Calculated effective hole mass and effective electron mass of single layers

Calculated with r2SCAN in VASP 6.6.1, the effective hole mass and effective electron mass of 11 single layers are summarized in the following table. The crystal structures used here had previously been relaxed with r2SCAN+rVV10.

| crystal | hole mass (mₑ) | electron mass (mₑ) |
|---|---|---|
| GeSnS3 | 1.6 | 0.5 |
| NiH2O2 | 1.2 | 0.7 |
| WMoO6 | 1.2 | 0.5 |
| CrClO | 0.9 | 1.2 |
| MoTeSe | 0.8 | 0.6 |
| MoTe4Br | 0.7 | 0.5 |
| BN | 0.7 | 0.9 |
| ZnPbO2 | 0.6 | 0.4 |
| WMoTe4 | 0.5 | 0.4 |
| GeSnSb4Te8 | 0.4 | 0.1 |
| Tl2O | 0.3 | 0.1 |

With few exceptions, the effective electron mass is larger where the effective hole mass is larger. For GeSnS3 and BN, the trend does not hold: the effective hole mass is 1.6 mₑ for GeSnS3 and 0.7 mₑ for BN, whereas the effective electron mass is 0.5 mₑ and 0.9 mₑ, respectively, so the effective electron mass of GeSnS3 is smaller.